The maximum zone-centre phonon frequency without LO shift, formation energy and minimum optical phonon frequency of crystals of two elements

The table below lists the maximum zone-centre phonon frequency without LO shift, formation energy and minimum optical phonon frequency of 7 crystals of two elements, which we calculate with PET-OMat-S in UPET 0.3.1.

| crystal | structure | max. phonon at Γ, no LO shift (cm⁻¹) | formation energy (eV/atom) | min. optical phonon at Γ (cm⁻¹) |
|---|---|---|---|---|
| Ge3N2 | R3m | 519.31 | 0.385 | -78 |
| MgAl | R-3m | 287.51 | 0.037 | 144 |
| SiGe11 | Cm | 367.37 | 0.006 | 55 |
| Ga3Rh | Cu3Au type | 183.13 | -0.157 | 28 |
| V3Si | Pm-3n | 337.37 | -0.466 | 161 |
| TiRh3 | Cu3Au type | 212.02 | -0.632 | 161 |
| LuPt3 | Cu3Au type | 159.37 | -1.092 | 116 |

On the whole, the formation energy rises with the maximum zone-centre phonon frequency without LO shift, with some exceptions. SiGe11 and MgAl go against this tendency: SiGe11 has the higher maximum zone-centre phonon frequency without LO shift (367.37 cm⁻¹ against 287.51 cm⁻¹), yet its formation energy is lower (0.006 eV/atom against 0.037 eV/atom). The formation energy ranges from -1.092 eV/atom for LuPt3 to 0.385 eV/atom for Ge3N2. Whenever the table shows a negative phonon frequency, the value corresponds to an imaginary frequency and signals that this form of the structure is not stable.